**Calculated minimum direct gaps for crystals that contain oxygen**

Here are calculated values for 8 crystals that contain oxygen, covering minimum direct gaps, obtained with HSE06 using the unnamed plane-wave code. Before these calculations, all structures had been relaxed with PBEsol. Unlike the other columns, the mean atomic mass is simply worked out from the formula.

```
crystal,structure,minimum direct gap (eV),mean atomic mass (u)
Ca2ZrSnO6,Pmm2,4.89,38.61
Sr2ZrSnO6,Pmm2,5.52,48.12
BaSrZr2O6,R3m,4.88,50.34
MgCd5O6,P31m,1.58,56.86
Ba2ZrSnO6,P4/mmm,5.36,58.06
ZnCd5O6,P31m,1.23,60.29
ZrSnPb2O6,Pmm2,3.92,72.03
LaCu2BiSe2O2,P4mm,1.22,83.12
```

Crystals with a larger minimum direct gap tend to have a lower mean atomic mass, though the trend is not strict. One pair that goes against the trend is Ba2ZrSnO6 and BaSrZr2O6. The minimum direct gap is 5.36 eV for Ba2ZrSnO6 and 4.88 eV for BaSrZr2O6, while the mean atomic mass is 58.06 u and 50.34 u, so the mean atomic mass of Ba2ZrSnO6 is higher despite its larger minimum direct gap.

Despite a very similar minimum direct gap, 1.23 eV and 1.22 eV, the mean atomic mass of ZnCd5O6 (60.29 u) is clearly different from that of LaCu2BiSe2O2 (83.12 u). Sr2ZrSnO6 has the largest minimum direct gap in the table at 5.52 eV, while LaCu2BiSe2O2 has the smallest at 1.22 eV.